We calculated the density of states near the Fermi level and maximum atomic spin moment of 20 films with (001) faces. The calculations used r2SCAN and were run in VASP. Before these calculations, the structures had been relaxed with PBEsol.

\begin{tabular}{lrrrr}
\hline
crystal & crystal structure & film & DOS within 0.2 eV of the Fermi level (states/eV per atom) & max. spin moment of an atom (μB) \\
\hline
GdP(001) & – & 8 Å, Gd at the surface & 0.05 & 6.8 \\
MnAu2(001) & I4/mmm & 4.3 Å & 0.28 & 4.3 \\
MnCu2Sn(001) & Cmcm & 8.6 Å & 0.36 & 4.1 \\
CrSb2(001) & Pnnm & 6.3 Å & 0.45 & 3.8 \\
Cr3Se4(001) & C2/m & 11.2 Å & 0.25 & 3.7 \\
MnS2(001) & Pa-3 & 5.4 Å & 0.19 & 3.1 \\
MnFe2(001) & I4/mmm & 10.6 Å & 0.84 & 2.9 \\
Fe(001) & fcc & 10.2 Å & 0.82 & 2.9 \\
FeCo(001) & Cmme & 7.9 Å & 0.78 & 2.9 \\
Fe2As(001) & P4/nmm & 5.8 Å & 0.87 & 2.7 \\
FeGe(001) & P2\_13 & 4.6 Å & 0.65 & 2.6 \\
Ti2CrN3(001) & Immm & 17.5 Å & 0.32 & 2.6 \\
FeB(001) & Pnma & 5.9 Å & 0.39 & 2.5 \\
CoRh(001) & C2/m & 12.9 Å & 0.96 & 2.2 \\
Co2NiCu2(001) & Immm & 12.4 Å & 0.88 & 2.0 \\
CoRu(001) & – & 8 Å, Ru at the surface & 1.23 & 2.0 \\
CoNi4(001) & C2/m & 15.7 Å & 1.18 & 1.9 \\
VO2(001) & rutile & 7.0 Å & 0.34 & 1.0 \\
NiPd(001) & C2/m & 8.6 Å & 0.85 & 1.0 \\
NiCu(001) & C2/m & 8.5 Å & 0.93 & 0.6 \\
\hline
\end{tabular}

The density of states near the Fermi level and the maximum atomic spin moment tend to move in opposite directions. A higher density of states near the Fermi level usually comes with a smaller maximum atomic spin moment. Compare Fe2As(001) with VO2(001). The density of states near the Fermi level is 0.87 states/eV per atom for Fe2As(001) and 0.34 states/eV per atom for VO2(001). The maximum atomic spin moment is 2.7 μB for Fe2As(001) and 1.0 μB for VO2(001), so it is larger for the crystal with the higher density of states near the Fermi level.

The highest density of states near the Fermi level belongs to CoRu(001), at 1.23 states/eV per atom. The lowest belongs to GdP(001), at 0.05 states/eV per atom. The mean density of states near the Fermi level is 1.01 states/eV per atom for the 5 crystals that contain cobalt, and 0.51 states/eV per atom for the others.